Here, 10 crystals that contain zirconium are listed with their formation energy and mean nearest-neighbour distance. Each value was computed with PBE in VASP.

```
crystal	formation energy (eV/atom)	mean nearest-neighbour distance (Å)
Zr4Hf3N7 (C2/m)	-1.764	2.265
ZrHf2SnO8 (I-42m)	-2.992	2.045
ZrWTe4 (Pc)	-0.148	2.775
Zr3HfNb2Zn6 (Cmm2)	-0.095	2.782
Zr2GaNi8Ag (R3m)	-0.399	2.531
ZrMo2N3 (P6_3/mmc)	-0.648	2.169
ZrMo3N4 (Cmmm)	-0.497	2.163
Zr2TiNbSi8 (Pmm2)	-0.566	2.552
Zr2SiGeO8 (Pm)	-2.646	1.917
ZrHfTi2Ge4 (Pmm2)	-0.486	2.665
```

Zr3HfNb2Zn6 has a mean nearest-neighbour distance of 2.782 Å. This is the largest mean nearest-neighbour distance in the table. Zr2SiGeO8 has the smallest mean nearest-neighbour distance, at 1.917 Å. In most cases, a larger mean nearest-neighbour distance goes with a higher formation energy. Comparing Zr4Hf3N7 and ZrMo3N4 shows an exception. The mean nearest-neighbour distance is larger for Zr4Hf3N7 (2.265 Å) than for ZrMo3N4 (2.163 Å). The formation energy, however, is lower for Zr4Hf3N7 (-1.764 eV/atom) than for ZrMo3N4 (-0.497 eV/atom).